Calculated values of minimum optical phonon frequency and lattice parameter a across crystals with the cubic perovskite structure

For 6 crystals with the cubic perovskite structure, we report the minimum optical phonon frequency and lattice parameter a as obtained from calculations with AM05, run in SIESTA.

\begin{tabular}{lrr}
\hline
crystal & min. optical phonon at Γ (cm⁻¹) & a (Å) \\
\hline
MgHfO3 & -241.88 & 4.048 \\
BaSnO3 & 114.63 & 4.158 \\
BaZrO3 & 99.81 & 4.190 \\
BaTiO3 & -199.80 & 3.980 \\
HfPbO3 & -89.07 & 4.124 \\
CaHfO3 & -157.17 & 4.075 \\
\hline
\end{tabular}

In general, the minimum optical phonon frequency follows the lattice parameter a: where the lattice parameter a is larger, the minimum optical phonon frequency is usually higher too. An example that runs the other way is MgHfO3, whose lattice parameter a of 4.048 Å is larger than the 3.980 Å of BaTiO3, while its minimum optical phonon frequency, -241.88 cm⁻¹, is lower than the -199.80 cm⁻¹ found for BaTiO3. Among the crystals listed, the largest lattice parameter a belongs to BaZrO3 (4.190 Å) and the smallest lattice parameter a to BaTiO3 (3.980 Å). Readers of the phonon tables should take any negative frequency to mean an imaginary frequency, and a structure that shows one is not stable in the form in which it was computed.